Data brief: volume per atom, formation energy and density of crystals of space group I-4m2

For 10 crystals of space group I-4m2, the volume per atom, formation energy and density were calculated with SevenNet-0 using SevenNet. The results are tabulated below. No calculation was needed for the mean atomic mass, which followed from the formula.

| crystal | volume per atom (Å³) | mean atomic mass (u) | formation energy (eV/atom) | density (g/cm³) |
|---|---|---|---|---|
| ZrHfSi2O8 | 11.152 | 37.8 | -3.17 | 5.632 |
| Zr2TiSnO8 | 13.229 | 39.8 | -2.71 | 4.990 |
| Hf2TiSiO8 | 11.651 | 46.7 | -3.22 | 6.662 |
| HfTiO4 | 13.009 | 48.4 | -3.31 | 6.177 |
| GaSi | 17.351 | 48.9 | 0.25 | 4.680 |
| BaSrCu4O4 | 16.077 | 54.3 | -1.38 | 5.610 |
| Al2GaAs3 | 23.594 | 58.1 | -0.45 | 4.087 |
| Sc2TeSe2 | 29.188 | 75.1 | -1.36 | 4.272 |
| MnCuSb | 18.979 | 80.1 | 0.07 | 7.007 |
| TaGe | 17.956 | 126.8 | 0.08 | 11.725 |

Across the table, the volume per atom ranged from 11.152 Å³ for ZrHfSi2O8 to 29.188 Å³ for Sc2TeSe2. Where the mean atomic mass was higher, the volume per atom was usually larger too. TaGe and Al2GaAs3 went against this tendency. TaGe had the higher mean atomic mass (126.8 u against 58.1 u), yet its volume per atom (17.956 Å³) was smaller than that of Al2GaAs3 (23.594 Å³). The 5 crystals that contain oxygen had a mean volume per atom of 13.024 Å³. The others had a mean of 21.414 Å³.